## Calculated Fermi velocity and formation energy: crystals of space group R-3m

10 crystals of space group R-3m, Fermi velocity and formation energy. All values calculated with PBEsol in VASP 6.6.1.

| crystal | mean Fermi velocity (×10⁵ m/s) | formation energy (eV/atom) |
|---|---|---|
| FeW3 | 4.550 | 0.15 |
| MgPdO2 | 1.585 | -1.26 |
| NiCu2Ag | 5.471 | 0.12 |
| Ce2AsN | 0.997 | -1.35 |
| CuInS2 | 3.911 | -0.37 |
| Sc2AsS | 6.212 | -1.72 |
| TaNb | 5.306 | 0.31 |
| TaNbB2 | 6.159 | -0.64 |
| Al2SbP | 8.806 | -0.17 |
| Al3Ru | 7.395 | -0.23 |

No clear connection between formation energy and Fermi velocity is apparent here. Formation energy: maximum 0.31 eV/atom (TaNb), minimum -1.72 eV/atom (Sc2AsS).